Films that contain bismuth: ionisation energy and electron affinity

Listed below are the ionisation energy and electron affinity of 7 films that contain bismuth. All values were calculated with LDA using CP2K 2026.2. Relaxation of the crystal structures had been carried out with PBE in advance.

```
crystal           crystal structure                     film  ionisation energy (eV)  electron affinity (eV)
Rb3Bi(0001)                       –  12 Å, Rb at the surface                   2.407                    2.36
Na2Bi2TeS3(010)                  Cm                    8.3 Å                   4.987                    3.53
Rb2KBi(0001)                      –   12 Å, K at the surface                   2.603                    2.50
CsRb2Bi(0001)                     –  12 Å, Cs at the surface                   2.134                    2.10
BiSbTe2S(010)                  C2/m                    6.3 Å                   4.876                    4.79
GaIn4Bi3As2(100)              I-4m2                    4.6 Å                   4.522                    4.41
LaAl2BiO6(100)                I-42m                   10.7 Å                   6.414                    4.07
```

The ionisation energy mostly increases along with the electron affinity. An exception is BiSbTe2S(010): its electron affinity is larger than that of LaAl2BiO6(100) (4.79 eV against 4.07 eV), yet its ionisation energy is lower (4.876 eV against 6.414 eV). Among the crystals listed, the electron affinity is largest for BiSbTe2S(010) at 4.79 eV and smallest for CsRb2Bi(0001) at 2.10 eV.